## Formation energy and band gap of crystals of space group P2 that contain tin

We now look at 15 crystals of space group P2 that contain tin. Their formation energy and band gap, as given below, come from r2SCAN calculations carried out in GPAW. The mean atomic mass is simply worked out from the formula, so it is not a result of the calculations.

```
crystal      mean atomic mass (u)  formation energy (eV/atom)  band gap (eV)
InAu9Sn2                   177.08                       -0.04          0.000
AgAu2PdSn16                125.38                        0.02          0.000
ZrWSn2Se4S4                 79.72                       -0.72          0.000
CuAu3Sn2Sb2                141.92                       -0.04          0.000
GeSn3Pb4                   157.19                        0.13          0.000
Si4GeSn3                    67.64                        0.14          0.000
Si10GeSn5                   59.19                        0.13          0.180
Ge3SnO8                     38.72                       -1.78          2.441
GeSnO4                      42.56                       -1.58          2.701
HfGe2SnO8                   47.54                       -2.24          3.055
Si2GeSn3O12                 37.61                       -1.97          3.198
SiGeSnO6                    35.05                       -1.98          3.639
ZrHfSn2O8                   52.93                       -2.79          3.842
HfSi2SnO8                   40.11                       -2.62          4.370
Hf3SnO8                     65.18                       -3.29          4.430
```

- Crystals with a higher formation energy mostly have a smaller band gap, although this is a tendency rather than a strict rule.
- Compare Si10GeSn5 with ZrWSn2Se4S4. Although the formation energy of Si10GeSn5 (0.13 eV/atom) is higher than that of ZrWSn2Se4S4 (-0.72 eV/atom), the band gap of Si10GeSn5 (0.180 eV) is larger than that of ZrWSn2Se4S4 (0.000 eV).
- For the 8 crystals that contain oxygen, the mean band gap comes to 3.459 eV. The remaining crystals average 0.026 eV.